This table covers 11 crystals of two elements. Their band gaps were calculated in the unnamed code at the PBEsol level. Mean atomic mass is set by the formula alone and is not a calculated quantity.

```
crystal  structure  mean atomic mass (u)  band gap (eV)
TaN          P-6m2                 97.48           0.00
TaTe          Imm2                154.27           0.00
Ni2Si     P6_3/mmc                 48.49           0.00
MoP      CsCl type                 63.46           0.00
TaN        WC type                 97.48           0.00
Bi4Te3          Cm                174.10           0.25
BAs       P6_3/mmc                 42.87           0.72
BaC2          R-3m                 53.78           1.18
Ge3N4       P6_3/m                 39.13           2.09
SnF4        I4/mmm                 38.94           3.30
ZrCl4         P2/c                 46.60           3.69
```

As the mean atomic mass rises, the band gap mostly drops, though not in every case. Compare Bi4Te3 and Ni2Si: Bi4Te3 has the higher mean atomic mass, 174.10 u against 48.49 u, yet its band gap of 0.25 eV is larger than the 0.00 eV found for Ni2Si. Compared with measurement, band gaps from PBEsol are usually too small.